### Volume per atom and density of crystals that contain molybdenum

For 11 crystals that contain molybdenum, the volume per atom and density given here were calculated with PET-OMat-S, using UPET 0.3.1. No calculation enters the mean atomic mass, which is determined by the formula of each crystal.

| crystal | structure | volume per atom (Å³) | mean atomic mass (u) | density (g/cm³) |
|---|---|---|---|---|
| InMo | P4/nmm | 19.33 | 105 | 9.06 |
| Ta4NbMo | C2/m | 17.84 | 152 | 14.16 |
| MoAs | WC type | 16.28 | 85 | 8.71 |
| Pt2WMo5 | P-4m2 | 15.72 | 132 | 13.92 |
| IrMo3 | P-6m2 | 15.57 | 120 | 12.80 |
| Ni2WMo2 | C2/m | 13.88 | 99 | 11.80 |
| Mg2CrMoO8 | Amm2 | 13.17 | 27 | 3.41 |
| Mo2AlN | P6_3/mmc | 12.85 | 58 | 7.52 |
| Ti3Co8Mo | R3m | 12.14 | 59 | 8.10 |
| Mo2N | R-3m | 12.06 | 69 | 9.45 |
| HfTa2WMo2C6 | Pm | 11.04 | 82 | 12.39 |

Taken as a whole, the data suggest that a larger volume per atom is usually accompanied by a higher mean atomic mass. An exception is Mg2CrMoO8 compared with HfTa2WMo2C6: its volume per atom is larger, 13.17 Å³ against 11.04 Å³, yet its mean atomic mass, 27 u, is lower than the 82 u of HfTa2WMo2C6. The volume per atom ranges from 11.04 Å³ for HfTa2WMo2C6 to 19.33 Å³ for InMo.